Computed bulk modulus and minimum optical phonon frequency for crystals that contain antimony

Listed here are the bulk modulus and minimum optical phonon frequency of 8 crystals that contain antimony. Each value was computed with PET-OMAD-S in UPET.

```
crystal,bulk modulus (GPa),min. optical phonon at Γ (cm⁻¹)
Ca6Sb3Br2Cl (P31m),30.0,52.73
Ga2CdSnSb4 (Cm),42.2,30.59
AlGa3Sb4 (P-4m2),48.2,49.02
Al5SbAs4 (Imm2),62.9,61.40
In2B2Sb3P (P3m1),65.2,30.68
Al2GaSb2N (Imm2),69.4,60.19
InB2SbP2 (P3m1),91.0,74.38
Ru3Sb4 (C2/m),131.1,79.29
```

Ru3Sb4 has the highest bulk modulus in the table, 131.1 GPa. Ca6Sb3Br2Cl has the lowest bulk modulus, 30.0 GPa. Most pairs of crystals follow one pattern. The one with the higher minimum optical phonon frequency also has the higher bulk modulus. Not every pair fits. For Ca6Sb3Br2Cl the minimum optical phonon frequency is 52.73 cm⁻¹, for In2B2Sb3P it is 30.68 cm⁻¹, so Ca6Sb3Br2Cl has the higher minimum optical phonon frequency. Its bulk modulus, 30.0 GPa, is still lower than that of In2B2Sb3P, 65.2 GPa.